**Calculated formation energy and band gap for crystals of space group P1**

This table covers 11 crystals of space group P1. The columns give formation energy and band gap, calculated with r2SCAN+D3(BJ) using VASP. Unlike the other columns, the mean atomic mass follows from the formula and was not calculated.

| crystal | formation energy (eV/atom) | mean atomic mass (u) | band gap (eV) |
|---|---|---|---|
| TaMo4Se10 | −0.78 | 90 | 0.00 |
| HfW2MoSe8 | −0.75 | 106 | 0.00 |
| Hf4Te3SeS4 | −1.51 | 109 | 0.26 |
| Hf4TeSe3S4 | −1.65 | 101 | 0.72 |
| Si2Sb2TeS5 | −0.43 | 59 | 1.09 |
| ZrHfS4 | −1.88 | 66 | 1.23 |
| In4Se3S | −0.67 | 91 | 1.41 |
| In4SeS3 | −0.72 | 79 | 1.53 |
| P8TeSe11 | −0.04 | 62 | 1.77 |
| P8Se11S | −0.08 | 57 | 2.01 |
| TiBrCl3 | −1.78 | 47 | 2.29 |

On the whole, the mean atomic mass drops as the band gap rises. The tendency does not hold for In4SeS3 and Si2Sb2TeS5. In4SeS3 has a larger band gap (1.53 eV vs. 1.09 eV). Its mean atomic mass is nonetheless higher (79 u vs. 59 u). The mean band gap is 0.55 eV among the 4 crystals that contain hafnium. It is 1.44 eV among the others.